Results for crystals that contain nitrogen (minimum optical phonon frequency, mean nearest-neighbour distance, shear modulus and density)

Here are 18 crystals that contain nitrogen. For each I give the minimum optical phonon frequency, mean nearest-neighbour distance, shear modulus and density as I calculated them at the PET-OMAD-S level with UPET.

```
crystal     structure  min. optical phonon at Γ (cm⁻¹)  mean nearest-neighbour distance (Å)  shear modulus (GPa)  density (g/cm³)
Ta2WCN2          Amm2                           157.94                               2.0572                182.5            14.41
Zr2WMoN4           Cm                           141.33                               2.1894                163.3             9.83
ZrHf3N4        P4/mmm                           103.40                               2.2336                151.8            12.35
HfTaN2          P-6m2                           112.27                               2.2047                149.6            14.82
Hf2Ti5N7         Immm                           103.64                               2.1195                147.7             8.29
Zr2HfN3          Cmcm                           129.67                               2.2450                142.6             9.58
TaMoN           I-4m2                           153.12                               2.1012                141.5            13.05
ZrTa2Nb2N5     I4/mmm                            70.46                               2.1807                128.3            10.96
HfTi3CN          Amm2                           111.07                               2.1073                124.3             7.30
ScGaInN3        P-3m1                            71.80                               2.2082                102.7             6.81
LaIn2N3         P-3m1                            61.58                               2.3884                 96.0             8.00
TaMoN2         P4/mmm                          −341.95                               2.1681                 93.8            12.39
Al3Ga3InN7         Cm                            97.68                               1.9220                 93.0             5.19
MgZr2IN3       P4/mmm                            39.37                               2.2923                 59.4             5.90
ScInN2         Pmc2_1                            77.02                               2.1057                 42.4             5.27
NaYZnN2          I4mm                           120.76                               1.9965                 41.9             4.58
Al2In3P4N         R3m                            40.09                               2.3089                 35.2             4.20
AlIn2As2N          Cm                            66.54                               2.1838                 34.7             5.45
```

I see a general trend: a higher shear modulus usually comes with a higher density. An exception I noticed is Hf2Ti5N7: its shear modulus of 147.7 GPa is above the 93.8 GPa of TaMoN2, but its density, 8.29 g/cm³, is lower than the 12.39 g/cm³ I get for TaMoN2. HfTaN2 and Hf2Ti5N7 have nearly the same shear modulus (149.6 GPa and 147.7 GPa), but their densities differ clearly: 14.82 g/cm³ and 8.29 g/cm³. The 3 crystals that contain aluminium have a mean shear modulus of 54.3 GPa. For the others it is 117.9 GPa. The spread in shear modulus is set by Ta2WCN2, at 182.5 GPa, and AlIn2As2N, at 34.7 GPa. I should explain the minus signs in the phonon table. Each one marks an imaginary frequency, which means the structure would not stay in this form.